**Computed elastic constant C44 and transverse speed of sound for a set of crystals of space group R-3m**

Here you find 12 crystals of space group R-3m with their elastic constant C44 and transverse speed of sound, each calculated with PET-MAD-S 1.6 in UPET 0.3.1.

```
crystal     C44 (GPa)  transverse speed of sound (km/s)
Sc3GaN4           113                             5.105
Hf2Ti3C5          183                             4.621
Ge3Sn3N8          108                             4.109
Hf2Mo2CN3         154                             3.538
Zr2Hf3N5          174                             3.439
ZrNb3N4           159                             3.307
Nb4WSi5           112                             2.849
RbYS2              27                             2.774
Ge2Sn2Se3S         47                             2.355
Zn2TeSe            35                             2.263
RbLuF4             30                             2.197
Rb2KAu3Sb2          7                             0.970
```

The transverse speed of sound is highest for Sc3GaN4, at 5.105 km/s, and lowest for Rb2KAu3Sb2, at 0.970 km/s. As the elastic constant C44 rises, the transverse speed of sound tends to rise too. Zr2Hf3N5 does not fit this tendency: its elastic constant C44 is higher than that of Sc3GaN4 (174 GPa against 113 GPa), yet its transverse speed of sound is lower, 3.439 km/s against 5.105 km/s. ZrNb3N4 and Ge3Sn3N8 also break the trend: ZrNb3N4 has the higher elastic constant C44 (159 GPa against 108 GPa), yet its transverse speed of sound is lower (3.307 km/s against 4.109 km/s).